We calculate the band gap and electron affinity of 6 films with (0001) faces with PBE+D3(BJ), using VASP 6.6.1, and collect the results below. Before these runs, PBEsol relaxes each crystal structure.

```
crystal       crystal structure    film  band gap (eV)  electron affinity (eV)
CO2(0001)                P3_121   6.1 Å          5.106                   4.096
SiO2(0001)               P3_221  10.9 Å          3.791                   4.556
Al2O3(0001)                R-3c   4.3 Å          3.333                   2.198
MgSnO3(0001)                R-3   9.4 Å          3.072                   3.045
Bi2O3(0001)                R-3c   4.6 Å          1.940                   2.619
Sn3N4(0001)              P6_3/m   3.4 Å          1.245                   4.821
```

The band gap gives no useful indication of the electron affinity here. At 4.821 eV, the electron affinity of Sn3N4(0001) is the largest in the set. Al2O3(0001) has the smallest, 2.198 eV.